## Crystals of space group P4/mmm that contain selenium: volume per atom and density

For 8 crystals of space group P4/mmm that contain selenium, volume per atom and density were calculated with TPSS, using VASP. The results are tabulated below. The mean atomic mass column comes from the chemical formula, not from the calculations.

| crystal | mean atomic mass (u) | volume per atom (Å³) | density (g/cm³) |
|---|---|---|---|
| Ge2SeS | 64 | 20.836 | 5.106 |
| Al2TeSe | 65 | 20.806 | 5.198 |
| Cd2SeS | 84 | 21.980 | 6.343 |
| Ga2TeSe | 87 | 22.813 | 6.297 |
| Sn2SeS | 87 | 26.094 | 5.543 |
| In2TeSe | 109 | 26.094 | 6.940 |
| SnPbSe2 | 121 | 28.653 | 7.010 |
| Pb2SeS | 131 | 28.335 | 7.698 |

SnPbSe2 has the largest volume per atom, 28.653 Å³. Al2TeSe has the smallest, 20.806 Å³. In most pairs of crystals, the one with the higher mean atomic mass also has the larger volume per atom. Compare Al2TeSe and Ge2SeS: mean atomic mass is 65 u and 64 u, volume per atom is 20.806 Å³ and 20.836 Å³. So Al2TeSe has the higher mean atomic mass but the smaller volume per atom.